# Ionisation energy, band gap and surface energy for films that contain titanium

For 13 films that contain titanium, the ionisation energy, band gap and surface energy were calculated with PBE in GPAW 26.7.0. The values are given below.

| crystal | crystal structure | film | ionisation energy (eV) | band gap (eV) | surface energy (J/m²) |
|---|---|---|---|---|---|
| Ti2SiTe6(010) | C2/m | 7.3 Å | 5.20 | 0.447 | 0.3 |
| TiSi2O6(001) | C2/c | 5.0 Å | 7.26 | 0.575 | 1.7 |
| HfTi2Si3C6(010) | Cm | 9.7 Å | 4.29 | 0.667 | 1.8 |
| TiCu4S4(001) | I-42m | 21.4 Å | 5.57 | 0.976 | 0.3 |
| ZrTiS4(010) | P2_1/m | 7.5 Å | 6.50 | 1.117 | 0.4 |
| TiO2(001) | I4_1/amd | 4.9 Å | 6.18 | 1.830 | 1.0 |
| KLaTi2O6(100) | I-42m | 11.1 Å | 5.95 | 2.410 | 0.7 |
| MgTi2O5(001) | Cmcm | 5.1 Å | 6.02 | 2.750 | 1.1 |
| Sr2HfTiO6(100) | I4/m | 8.5 Å | 6.02 | 2.907 | 1.1 |
| ZrTiO4(001) | P2/c | 5.2 Å | 6.24 | 3.027 | 1.0 |
| ZrHf2TiO8(010) | Cmm2 | 6.8 Å | 7.31 | 3.443 | 0.6 |
| TiGe2O6(001) | C2 | 11.7 Å | 8.39 | 3.600 | 0.7 |
| K2TiF6(10-10) | P-3m1 | 20.2 Å | 7.40 | 4.772 | 0.2 |

The ionisation energy ranges from 4.29 eV for HfTi2Si3C6(010) to 8.39 eV for TiGe2O6(001). A higher ionisation energy tends to go with a larger band gap, though not in every case. An exception is TiSi2O6(001): its ionisation energy is higher than that of KLaTi2O6(100) (7.26 eV against 5.95 eV), yet its band gap is smaller (0.575 eV against 2.410 eV).